The maximum gap near the Fermi level, change in volume per atom and distance to the site's neighbours of point defects in crystals that contain boron

Calculations with GFN1-xTB in tblite gave the maximum gap near the Fermi level, change in volume per atom and distance to the site's neighbours of 9 point defects in crystals that contain boron. These values are collected in the table.

| crystal | crystal structure | defect | max. gap near the Fermi level (eV) | change in volume (%) | mean distance to neighbours (Å) |
|---|---|---|---|---|---|
| BP | zinc blende | Ge-doped, cell of 32 atoms | 1.93 | 1.31 | 2.060 |
| B2PN | P-4m2 | 25% S | 2.40 | 1.15 | 1.904 |
| BAs | zinc blende | Bi-doped, cell of 54 atoms | 1.16 | 1.51 | 2.217 |
| GaB5As6 | Cm | Ge-doped, cell of 36 atoms | 0.59 | 0.27 | 2.073 |
| B6AsP5 | Cm | Se-doped, cell of 24 atoms | 1.38 | 2.08 | 2.111 |
| B6P5N | Cm | 20% S | 1.03 | 0.35 | 2.026 |
| AlB5N6 | Cm | C-doped, cell of 48 atoms | 3.45 | 0.46 | 1.621 |
| BN | wurtzite | Zn-doped, cell of 48 atoms | 8.90 | 3.21 | 1.826 |
| B3AsP2 | Imm2 | Sn-doped, cell of 30 atoms | 1.53 | 1.30 | 2.180 |

In maximum gap near the Fermi level, Zn-doped BN leads the table with 8.90 eV. Ge-doped GaB5As6 comes last with 0.59 eV. Crystals with a larger distance to the site's neighbours mostly have a smaller maximum gap near the Fermi level. Check Sn-doped B3AsP2 and B6P5N with 20% S for yourself. Sn-doped B3AsP2 has the larger distance to the site's neighbours (2.180 Å, against 2.026 Å for B6P5N with 20% S), yet its maximum gap near the Fermi level (1.53 eV) is larger than that of B6P5N with 20% S (1.03 eV). Averaged over the 4 crystals that contain nitrogen, the maximum gap near the Fermi level is 3.95 eV. Averaged over the others, it is 1.32 eV.